### Table of minimum direct gaps for crystals that contain lithium

Below are the minimum direct gaps of 12 crystals that contain lithium. These were computed, not measured. We used PBE+D3(BJ) as run in GPAW. Before these calculations, the structures were relaxed with PBEsol. We did not calculate the mean atomic mass. We read it off the chemical formula.

| crystal | structure | minimum direct gap (eV) | mean atomic mass (u) |
|---|---|---|---|
| Li2SnPbI6 | P4/mmm | 0.505 | 110.1 |
| NaLiHgTe2 | P-4m2 | 0.458 | 97.1 |
| LiSbTe2 | R-3m | 0.733 | 96.0 |
| LiI | rock salt | 4.458 | 66.9 |
| LiI | CsCl type | 2.389 | 66.9 |
| LiI | zinc blende | 4.479 | 66.9 |
| Cs2LiInCl6 | P4/mmm | 1.313 | 60.0 |
| LiBiO3 | R-3c | 0.652 | 52.8 |
| LiNO3 | R-3c | 3.447 | 13.8 |
| LiBe2BO3F2 | R32 | 6.294 | 13.5 |
| LiF | rock salt | 9.235 | 13.0 |
| Li8SiO6 | P6_3cm | 4.690 | 12.0 |

Of all the crystals, LiF reached the largest minimum direct gap: 9.235 eV. NaLiHgTe2 had the smallest minimum direct gap: 0.458 eV. We saw a tendency in the table. Where the mean atomic mass was higher, the minimum direct gap was mostly smaller. An exception appeared with LiI (rock salt). Its mean atomic mass of 66.9 u exceeded the 52.8 u of LiBiO3. Its minimum direct gap of 4.458 eV was nonetheless larger than that of LiBiO3, which was 0.652 eV.